**Overview of the calculated minimum optical phonon frequency, elastic constant C13, volume per atom and elastic constant C33 of crystals that contain tantalum**

The table collects the calculated minimum optical phonon frequency, elastic constant C13, volume per atom and elastic constant C33 of 11 crystals that contain tantalum, obtained with PBEsol as implemented in the unnamed code.

| crystal | structure | min. optical phonon at Γ (cm⁻¹) | C13 (GPa) | volume per atom (Å³) | C33 (GPa) |
|---|---|---|---|---|---|
| TaVN2 | P-6 | 133 | 160.81 | 10.30 | 683.1 |
| Ta2MoN3 | P-6m2 | 121 | 217.19 | 10.40 | 760.0 |
| Ta3Nb2N5 | P-6m2 | 94 | 154.60 | 10.64 | 838.2 |
| TaAlN2 | P3m1 | 151 | 163.32 | 11.78 | 419.8 |
| TaN | wurtzite | 80 | 219.65 | 12.77 | 555.8 |
| Ta3VC2 | P3m1 | 74 | 140.91 | 12.91 | 490.9 |
| Zr2TaSiC4 | P3m1 | 53 | 121.96 | 14.04 | 303.3 |
| Ta2Al5Rh | P4/mmm | 83 | 99.56 | 15.49 | 234.7 |
| ZrTaV2Ge2 | P4mm | 94 | 106.19 | 15.62 | 351.8 |
| Ta8Pd | I4/mmm | 91 | 167.04 | 17.29 | 290.5 |
| Ta2NbGe3 | P-3m1 | 86 | 141.88 | 17.56 | 202.7 |

An inverse relation between elastic constant C33 and volume per atom is seen: the crystals with a higher elastic constant C33 mostly show a smaller volume per atom. One deviation is seen for Ta3Nb2N5 compared with TaVN2: the elastic constant C33 is higher for Ta3Nb2N5 (838.2 GPa) than for TaVN2 (683.1 GPa), whereas the volume per atom of Ta3Nb2N5 (10.64 Å³) is larger than that of TaVN2 (10.30 Å³).